Exercise: lattice parameter a and Poisson's ratio for a set of crystals with the antifluorite structure

For this exercise we take 8 crystals with the antifluorite structure and tabulate their lattice parameter a and Poisson's ratio. Every value was calculated with PBEsol, using VASP 6.6.1.

| crystal | a (Å) | Poisson's ratio |
|---|---|---|
| Mg2Pb | 6.8275 | 0.2561 |
| Mg2Sn | 6.7417 | 0.2310 |
| Mg2Ge | 6.3597 | 0.1783 |
| Mg2Si | 6.3248 | 0.1785 |
| In2Cu | 6.2625 | 0.3035 |
| Al2Ni | 5.6317 | 0.3005 |
| Mg2C | 5.4239 | 0.1615 |
| Zn2C | 5.1380 | 0.2617 |

- The highest Poisson's ratio in the table belongs to In2Cu, at 0.3035, and the lowest to Mg2C, at 0.1615.
- The Poisson's ratio does not follow the lattice parameter a in any obvious way here.
- Averaged over the 5 crystals that contain magnesium, the Poisson's ratio comes to 0.2011, compared with 0.2886 for the rest.